# Results for films that contain tellurium: electron affinity, ionisation energy and band gap

Using CP2K at the PBE level, we obtain the electron affinity, ionisation energy and band gap of 12 films that contain tellurium, listed in the table. We take the crystal structures as relaxed with PBEsol and do not relax them again.

| crystal | crystal structure | film | electron affinity (eV) | ionisation energy (eV) | band gap (eV) |
|---|---|---|---|---|---|
| HgTe(110) | zinc blende | 9.2 Å | 4.104 | 4.769 | 0.67 |
| Pb2TeSe(110) | Pmc2_1 | 15.9 Å | 4.134 | 4.483 | 0.35 |
| Zn5Te3Se2(11-20) | R3m | 4.2 Å | 3.023 | 5.441 | 2.42 |
| CdPb3Te4(11-20) | R-3m | 6.7 Å | 4.010 | 4.264 | 0.25 |
| GeSnTeSe(010) | Cm | 6.3 Å | 4.059 | 4.568 | 0.51 |
| GaAgTe2(110) | I-42d | 4.4 Å | 3.395 | 5.231 | 1.84 |
| Pb4TeSe2S(110) | P4mm | 9.2 Å | 3.869 | 4.358 | 0.49 |
| Zn2TeS(11-20) | R3m | 8.1 Å | 3.531 | 5.444 | 1.91 |
| Pb5TeS4(110) | I4/m | 20.1 Å | 3.641 | 4.207 | 0.57 |
| Ge2Sb2Te5(010) | Cm | 12.0 Å | 4.144 | 4.550 | 0.41 |
| BaLiTeF(100) | P4/nmm | 4.5 Å | 2.604 | 4.765 | 2.16 |
| AuAsTe2(11-20) | P3m1 | 4.7 Å | 4.317 | 4.540 | 0.22 |

The band gap is largest for Zn5Te3Se2(11-20), at 2.42 eV, and smallest for AuAsTe2(11-20), at 0.22 eV. The electron affinity and the band gap tend to run in opposite directions: where the electron affinity is larger, the band gap is usually smaller.

A case that does not fit is the comparison of HgTe(110) (electron affinity 4.104 eV, band gap 0.67 eV) with Pb4TeSe2S(110) (electron affinity 3.869 eV, band gap 0.49 eV), where the larger electron affinity is accompanied by a larger band gap. Another exception concerns Ge2Sb2Te5(010) and CdPb3Te4(11-20). The electron affinity of Ge2Sb2Te5(010) reaches 4.144 eV, while that of CdPb3Te4(11-20) is 4.010 eV, but the band gap of Ge2Sb2Te5(010) is larger at 0.41 eV compared with 0.25 eV for CdPb3Te4(11-20). For the 4 crystals that contain lead, the mean band gap is 0.41 eV, compared with 1.27 eV for the rest.